Table of change in volume per atom and density of states near the Fermi level for point defects in crystals that contain molybdenum

The following table holds calculated values. It gives the change in volume per atom and density of states near the Fermi level for 11 point defects in crystals that contain molybdenum. The calculations used PBE in VASP.

```
crystal   crystal structure                                                                defect  change in volume (%)  DOS within 0.4 eV of the Fermi level (states/eV per atom)
CuIrMo6              P4/mmm                                                               16.7% W                  0.33                                                        0.8
W3MoN4                P-6m2                                             C-doped, cell of 24 atoms                  0.04                                                        0.5
WMoN2              P6_3/mmc                                            Mn-doped, cell of 32 atoms                 -0.66                                                        0.4
NiMoP                 P-62m                                            Sb-doped, cell of 27 atoms                  3.44                                                        0.7
TaWMo2                 Cmm2                                                                25% Ti                 -0.71                                                        0.6
TiMo3CN3               P3m1                                                               8.33% W                  0.16                                                        0.5
CoRu2Mo              P4/mmm                                                                25% Ti                 -0.11                                                        1.0
Mo                      bcc                                            Pb-doped, cell of 32 atoms                  1.38                                                        0.6
NbMo2                  Fmmm                                                              12.5% Ta                  0.11                                                        0.6
Ta2W2Mo                I4mm                         25% Nb, +3% biaxial strain in the (001) plane                 -0.07                                                        0.6
MoSi2                  Fmmm  Nb-doped, +0.75% biaxial strain in the (110) plane, cell of 27 atoms                  0.34                                                        0.2
```

The largest change in volume per atom belongs to Sb-doped NiMoP. The smallest change in volume per atom belongs to TaWMo2 with 25% Ti. The change in volume per atom does not follow the density of states near the Fermi level in any clear way here. Of the crystals in the table, 4 contain tungsten. For these, the change in volume per atom averages -0.35 %. For the rest, it averages 0.81 %.